This table holds calculated Debye temperature, maximum zone-centre phonon frequency without LO shift and elastic constant C44 for 9 crystals that contain tellurium. The method is LDA, the program CP2K.

| crystal | structure | elastic Debye temperature (K) | max. phonon at Γ, no LO shift (cm⁻¹) | C44 (GPa) |
|---|---|---|---|---|
| SnSb2Te2Se2 | R-3m | 204.7 | 166.1 | 43.7 |
| ZnTe | zinc blende | 233.9 | 191.3 | 35.1 |
| GeBi2Te2Se2 | R-3m | 183.0 | 167.2 | 34.7 |
| Ge3Te2S | I4/mmm | 313.0 | 169.4 | 27.1 |
| ZnPb2Te2S | P-3m1 | 181.3 | 196.3 | 24.8 |
| Cd2TeSe | R3m | 173.4 | 184.2 | 13.3 |
| In2Te5 | I4/m | 166.5 | 192.2 | 13.2 |
| Cd2TeS | R3m | 185.1 | 266.2 | 13.0 |
| Tl2Te5 | I4/m | 142.8 | 156.8 | 11.0 |

A higher elastic constant C44 tends to go with a higher Debye temperature. Compare SnSb2Te2Se2 with Ge3Te2S: elastic constant C44 43.7 GPa against 27.1 GPa, Debye temperature 204.7 K against 313.0 K. The elastic constant C44 of SnSb2Te2Se2 is higher, and still its Debye temperature is lower. ZnPb2Te2S and Cd2TeS also run against the tendency, since the elastic constant C44 is higher for ZnPb2Te2S (24.8 GPa against 13.0 GPa) but the Debye temperature of ZnPb2Te2S (181.3 K) is lower than that of Cd2TeS (185.1 K). The highest elastic constant C44 in the table belongs to SnSb2Te2Se2, 43.7 GPa, the lowest to Tl2Te5, 11.0 GPa.